**Table of crystals that contain rubidium with effective hole masses**

The following table holds effective hole masses of 6 crystals that contain rubidium, as computed with PBEsol in SIESTA 5.4.2. The structures come from an earlier relaxation with PBE, a different method from the one used here. The mean atomic mass follows from the formula of each crystal and is no output of the calculations.

```
crystal             mean atomic mass (u)  hole mass (mₑ)
RbMg2AgF6 (P4/mmm)                  35.6           3.073
RbLaZr2O6 (Amm2)                    50.3           1.394
RbLaZrHfO6 (Amm2)                   59.0           1.429
RbLaZrHfO6 (Cm)                     59.0           1.387
RbLaHf2O6 (Amm2)                    67.7           1.341
RbLuSO (R3m)                        77.1           0.536
```

Among these crystals, RbMg2AgF6 shows the largest effective hole mass (3.073 mₑ), while RbLuSO shows the smallest (0.536 mₑ). The mean atomic mass and the effective hole mass tend to move in opposite directions: a higher mean atomic mass usually comes with a smaller effective hole mass. RbLaZrHfO6 (Amm2) and RbLaZr2O6 do not fit the tendency. With the higher mean atomic mass (59.0 u against 50.3 u), RbLaZrHfO6 (Amm2) still has the larger effective hole mass (1.429 mₑ against 1.394 mₑ).